Calculated Debye temperature and Poisson's ratio for crystals of four elements

This entry records Debye temperature and Poisson's ratio for 10 crystals of four elements. None of the values are measured: each comes from a MACE-MPA-0 calculation in MACE.

```
crystal      structure  elastic Debye temperature (K)  Poisson's ratio
Al5GaP3N3           Cm                         503.41           0.3243
LaYRu4As4         C2/m                         324.07           0.3062
MgAgAsS3            Cc                         227.66           0.3257
Zr2Hf4CS5           Cm                         334.76           0.2834
Ti3Co2NiSi3       Amm2                         536.25           0.3055
FePdAs2Se2        P2_1                         358.87           0.2626
La3PrCl4O4        I4mm                         292.20           0.3124
CaZnTeSe          P3m1                         144.14           0.4008
Ba2TiNbO6       P4/mmm                         520.72           0.2661
CaMn4ZnSe8       F-43m                         168.93           0.4167
```

Debye temperature and Poisson's ratio broadly run against each other here: a higher Debye temperature usually comes with a lower Poisson's ratio. Ti3Co2NiSi3 goes against this: its Debye temperature is higher than that of FePdAs2Se2 (536.25 K against 358.87 K), yet its Poisson's ratio is higher (0.3055 against 0.2626). Of the crystals listed, CaMn4ZnSe8 has the highest Poisson's ratio, at 0.4167, whilst FePdAs2Se2 has the lowest, at 0.2626. Averaged over the 3 crystals that contain selenium, the Poisson's ratio is 0.3600. For the remainder the average is 0.3034.